We calculated the substitution energy, distance to the site's neighbours and maximum gap near the Fermi level of 10 silver-doped crystals with r2SCAN+rVV10, using the unnamed plane-wave code, and collect the results in the table below.

| crystal | crystal structure | defect | substitution energy (eV) | mean distance to neighbours (Å) | max. gap near the Fermi level (eV) |
|---|---|---|---|---|---|
| CuSiO3 | Pmma | Ag-doped, cell of 40 atoms | 1.967 | 2.070 | 1.4 |
| GeO2 | P4_12_12 | Ag-doped, cell of 24 atoms | 8.273 | 1.954 | 1.8 |
| ZnCu2SiTe4 | I-42m | Ag-doped, cell of 32 atoms | 0.832 | 2.722 | 0.5 |
| ZnS | R3m | Ag-doped, cell of 30 atoms | 2.657 | 2.467 | 2.4 |
| ZnCd2Te3 | Imm2 | Ag-doped, cell of 30 atoms | 1.468 | 2.751 | 1.2 |
| ZnO | rock salt | Ag-doped, cell of 32 atoms | 3.735 | 2.276 | 0.4 |
| Cu3PSe4 | Pmn2_1 | Ag-doped, cell of 32 atoms | 0.226 | 2.605 | 0.4 |
| SrTiO3 | I4/mcm | Ag-doped, cell of 40 atoms | 11.814 | 2.031 | 0.9 |
| ZnSe | wurtzite | Ag-doped, cell of 36 atoms | 2.238 | 2.571 | 1.7 |
| ZnTe | wurtzite | Ag-doped, cell of 36 atoms | 1.458 | 2.722 | 1.7 |

A larger distance to the site's neighbours is, for most of the crystals, accompanied by a lower substitution energy. This trend is not without exceptions. Ag-doped ZnCd2Te3 has a larger distance to the site's neighbours than Ag-doped Cu3PSe4 (2.751 Å against 2.605 Å), yet its substitution energy is higher (1.468 eV against 0.226 eV). With a distance to the site's neighbours of 2.751 Å, Ag-doped ZnCd2Te3 stands at the upper end of the range, while Ag-doped GeO2, at 1.954 Å, marks the lower end. The 4 crystals that contain oxygen have a mean distance to the site's neighbours of 2.083 Å, compared with 2.640 Å for the remaining crystals. The defects were treated as neutral, and their energies are referenced to atoms exchanged with the pure elements.